**Comparing electron affinity, ionisation energy and maximum atomic spin moment across films with (010) faces**

Here we have calculated the electron affinity, ionisation energy and maximum atomic spin moment for 9 films with (010) faces, using r2SCAN as the method and VASP 6.6.1 as the program, and collected the results in a table.

\begin{tabular}{lrrrrr}
\hline
crystal & crystal structure & film & electron affinity (eV) & ionisation energy (eV) & max. spin moment of an atom (μB) \\
\hline
Nb2Cu3O8(010) & P-1 & 14.4 Å & 3.3 & 3.4 & 0.7 \\
Na2CuF4(010) & P2\_1/c & 9.2 Å & 3.8 & 5.6 & 0.8 \\
HfVO4(010) & Cmmm & 6.6 Å & 5.2 & 5.4 & 1.1 \\
NbNiO4(010) & P2/c & 10.9 Å & 8.0 & 8.0 & 1.6 \\
BaNiF4(010) & Cmc2\_1 & 21.6 Å & 4.0 & 6.5 & 1.8 \\
CrIn2TeO8(010) & Cmmm & 6.9 Å & 6.7 & 7.0 & 2.1 \\
LiCoF4(010) & P2\_1/c & 7.2 Å & 7.6 & 8.4 & 3.2 \\
Sr2FeO3(010) & Immm & 7.6 Å & 1.7 & 2.2 & 3.6 \\
V2Mn2O7(010) & C2/m & 4.3 Å & 4.0 & 4.9 & 4.4 \\
\hline
\end{tabular}

The electron affinity and the maximum atomic spin moment do not seem to follow each other in any clear way for the crystals listed.